Here you find 7 crystals of space group P4/mmm, each with its density of states near the Fermi level and Fermi velocity. These numbers come from LDA calculations run in Quantum ESPRESSO 7.5. Before these calculations, all structures were relaxed with r2SCAN.

```
crystal  DOS within 0.2 eV of the Fermi level (states/eV per atom)  mean Fermi velocity (×10⁵ m/s)
TaNbC2                                                       0.342                           8.467
InSnTe2                                                      0.437                           5.831
Cd2TeSe                                                      0.433                           4.686
ZrVN2                                                        0.814                           3.943
TiAl                                                         0.940                           3.554
MnIn2                                                        0.880                           3.392
MnAl2                                                        0.684                           3.191
```

Of all crystals here, MnAl2 comes out with the lowest Fermi velocity, 3.191 ×10⁵ m/s. At the other end is TaNbC2, with 8.467 ×10⁵ m/s. Crystals with a higher density of states near the Fermi level mostly have a lower Fermi velocity. An exception: TiAl has a density of states near the Fermi level of 0.940 states/eV per atom and MnAl2 one of 0.684 states/eV per atom, so the density of states near the Fermi level of TiAl is higher. Even so, the Fermi velocity of TiAl (3.554 ×10⁵ m/s) is higher than that of MnAl2 (3.191 ×10⁵ m/s).